For 13 crystals of two elements, the c/a ratio and density were computed at the PBEsol level with the unnamed plane-wave code. The values are given in the table. The column for mean atomic mass followed from the composition alone and did not depend on the calculations.

| crystal | c/a | mean atomic mass (u) | density (g/cm³) |
|---|---|---|---|
| Mo3Te4 (R-3) | 1.160 | 114.0 | 7.7 |
| V2O3 (corundum) | 2.980 | 30.0 | 5.3 |
| TaO2 (CdI2 type) | 1.549 | 71.0 | 9.8 |
| ReTe2 (CdI2 type) | 1.594 | 147.1 | 10.7 |
| Ti2O3 (corundum) | 2.755 | 28.7 | 4.7 |
| Rb3As (P6/mmm) | 1.094 | 82.8 | 2.5 |
| NbP (I4_1md) | 3.399 | 61.9 | 6.6 |
| MgH2 (rutile) | 0.672 | 8.8 | 1.4 |
| PtSe2 (2H-MoS2 type) | 3.064 | 117.7 | 10.3 |
| PbO2 (rutile) | 0.684 | 79.7 | 9.3 |
| PtSe2 (CdI2 type) | 1.238 | 117.7 | 10.5 |
| CoSn (P6/mmm) | 0.800 | 88.8 | 9.0 |
| CuCl (wurtzite) | 1.665 | 49.5 | 4.5 |

We found no systematic connection between the density and the c/a ratio here. The extremes of the c/a ratio were 3.399 for NbP and 0.672 for MgH2. The c/a ratio of PtSe2 (2H-MoS2 type) (3.064) and that of PtSe2 (CdI2 type) (1.238) differed clearly, although their density was nearly the same, at 10.3 g/cm³ and 10.5 g/cm³.